I ran optB86b-vdW calculations in VASP 6.6.1 for 12 crystals of space group P6_3/mmc, and the table gives the resulting densities of states near the Fermi level. Before these runs, the structures had already been relaxed with PBEsol. I took the mean atomic mass directly from the formula, as it did not come out of the calculations.

| crystal | mean atomic mass (u) | DOS within 0.2 eV of the Fermi level (states/eV per atom) |
|---|---|---|
| Pt2Ge | 154.3 | 0.5 |
| Hf2CS | 100.3 | 0.2 |
| MnCoSn | 77.5 | 0.8 |
| Fe3Sn | 71.6 | 0.6 |
| Sn2CS | 70.4 | 0.3 |
| MnCoGe | 62.2 | 0.8 |
| Fe3Ge | 60.0 | 0.7 |
| Nb2CS | 57.5 | 0.4 |
| Zr2CS | 56.6 | 0.2 |
| Fe3Si | 48.9 | 1.2 |
| MnCoSi | 47.3 | 0.8 |
| Ti2CS | 35.0 | 0.3 |

There was no clear trend between the mean atomic mass and the density of states near the Fermi level in this set. With only one element replaced by the next one down its group, the density of states near the Fermi level went down each time (Fe3Si 1.2 states/eV per atom, Fe3Ge 0.7 states/eV per atom, Fe3Sn 0.6 states/eV per atom). For the 5 crystals that contain sulfur, the density of states near the Fermi level averaged 0.3 states/eV per atom, compared with 0.8 states/eV per atom for the remaining ones.